**Comparison of crystals of three elements by density of states near the Fermi level and Fermi velocity**

For 9 crystals of three elements, the density of states near the Fermi level and Fermi velocity given below were calculated with PBE in Quantum ESPRESSO 7.5. Geometries come from a separate, earlier relaxation with PBEsol.

```
crystal,structure,DOS within 0.2 eV of the Fermi level (states/eV per atom),mean Fermi velocity (×10⁵ m/s)
CdCoO2,P-4m2,0.5,1.68
Mn2NCl,P3m1,0.8,1.86
Ta2CoCu,Amm2,1.0,1.91
Mn2FeNi,P4/mmm,0.9,2.36
ScCrH2,Pmmm,0.4,3.28
ZnNiTe2,R3m,0.8,4.56
InBSb2,P3m1,0.3,4.76
ZrTaN2,P-3m1,0.4,4.95
TiTaC2,P-6m2,0.3,6.00
```

The density of states near the Fermi level broadly decreases as the Fermi velocity increases across the table. One departure from this trend concerns Mn2FeNi and CdCoO2. Although the Fermi velocity of Mn2FeNi is higher (2.36 ×10⁵ m/s versus 1.68 ×10⁵ m/s), its density of states near the Fermi level is higher (0.9 states/eV per atom versus 0.5 states/eV per atom).